## Crystals of space group I4/mmm and their formation energy, density and mean nearest-neighbour distance

The table below lists the formation energy, density and mean nearest-neighbour distance of 9 crystals of space group I4/mmm, as calculated with PET-OMat-S in UPET.

```
crystal	formation energy (eV/atom)	density (g/cm³)	mean nearest-neighbour distance (Å)
Nd2CuS4	-1.400	5.3	2.5448
CaCo2P2	-0.869	5.2	2.3873
Mg2CoNi4RhC2	-0.180	6.8	2.0684
Ru6W	0.113	13.2	2.6814
Cs2SnI4Cl2	-1.265	4.0	3.0404
Co2PtMo	0.028	13.0	2.5724
CaNi2Si2	-0.646	4.6	2.4633
Be3Ni	-0.314	4.2	2.2287
BaCo2As2	-0.612	6.7	2.5476
```

The formation energy ranges from −1.400 eV/atom for Nd2CuS4 to 0.113 eV/atom for Ru6W. In general, a higher formation energy goes together with a higher density. An exception is Be3Ni. Its formation energy of −0.314 eV/atom exceeds the −1.400 eV/atom of Nd2CuS4, but its density, 4.2 g/cm³, is lower than that of Nd2CuS4, 5.3 g/cm³.